# A table of lattice parameter c, density of states near the Fermi level and lattice parameter b for crystals of space group Pm

For 18 crystals of space group Pm we list here the lattice parameter c, density of states near the Fermi level and lattice parameter b, which were obtained from calculations with LAK, carried out in VASP 6.6.1. The column of mean atomic masses is derived from the formulae and does not depend on the calculations. It should be kept in mind that such calculations say nothing about whether every one of these crystals can be made. Some exist only on paper.

| crystal | c (Å) | DOS within 0.2 eV of the Fermi level (states/eV per atom) | b (Å) | mean atomic mass (u) |
|---|---|---|---|---|
| Zr3TaSi2Ge2 | 6.99 | 0.407 | 3.870 | 82.01 |
| Zr3NbSi2Ge2 | 7.03 | 0.409 | 3.862 | 71.00 |
| ZrTa3Si4 | 6.61 | 0.450 | 3.819 | 93.30 |
| ZrTiSiGe | 6.92 | 0.258 | 3.789 | 59.95 |
| HfNb3Si3Ge | 6.75 | 0.516 | 3.785 | 76.76 |
| TiTaSiGe | 6.61 | 0.500 | 3.781 | 82.38 |
| ZrNb3Si4 | 6.73 | 0.484 | 3.775 | 60.29 |
| ZrTi2Ni2Si3 | 6.91 | 0.932 | 3.709 | 48.57 |
| ZrTi3Si4 | 6.69 | 0.276 | 3.685 | 43.40 |
| PdPt3Si4 | 6.07 | 0.238 | 3.576 | 100.50 |
| CoPt3Si3Ge | 6.03 | 0.284 | 3.564 | 100.13 |
| Ti2NbNi2Si3 | 7.19 | 0.783 | 3.550 | 48.79 |
| NiPt3Si4 | 5.97 | 0.262 | 3.535 | 94.53 |
| PdPtIr2Si4 | 6.13 | 0.158 | 3.531 | 99.78 |
| Pd2PtIrSi4 | 6.12 | 0.215 | 3.520 | 89.06 |
| Ti2TaNi2Si3 | 7.30 | 0.735 | 3.507 | 59.79 |
| TiCoPt2Si4 | 6.22 | 0.269 | 3.488 | 76.16 |
| ZrCoPt2Si4 | 6.40 | 0.307 | 3.219 | 81.58 |

Among these crystals the density of states near the Fermi level is highest for ZrTi2Ni2Si3, at 0.932 states/eV per atom, and lowest for PdPtIr2Si4, at 0.158 states/eV per atom. The lattice parameter c broadly follows the density of states near the Fermi level, so that crystals whose density of states near the Fermi level is higher tend to have a lattice parameter c that is larger too.

A departure from this tendency is seen for ZrTa3Si4 and ZrTiSiGe. Of the two, ZrTa3Si4 has the higher density of states near the Fermi level, 0.450 states/eV per atom compared with 0.258 states/eV per atom, whereas its lattice parameter c, 6.61 Å, is smaller than the 6.92 Å of ZrTiSiGe. HfNb3Si3Ge and Zr3NbSi2Ge2 form another such case. The density of states near the Fermi level of HfNb3Si3Ge (0.516 states/eV per atom) is higher than that of Zr3NbSi2Ge2 (0.409 states/eV per atom), and still the lattice parameter c of HfNb3Si3Ge is smaller, at 6.75 Å compared with 7.03 Å. A mean density of states near the Fermi level of 0.678 states/eV per atom is found for the 4 crystals that contain nickel, and of 0.341 states/eV per atom for the rest.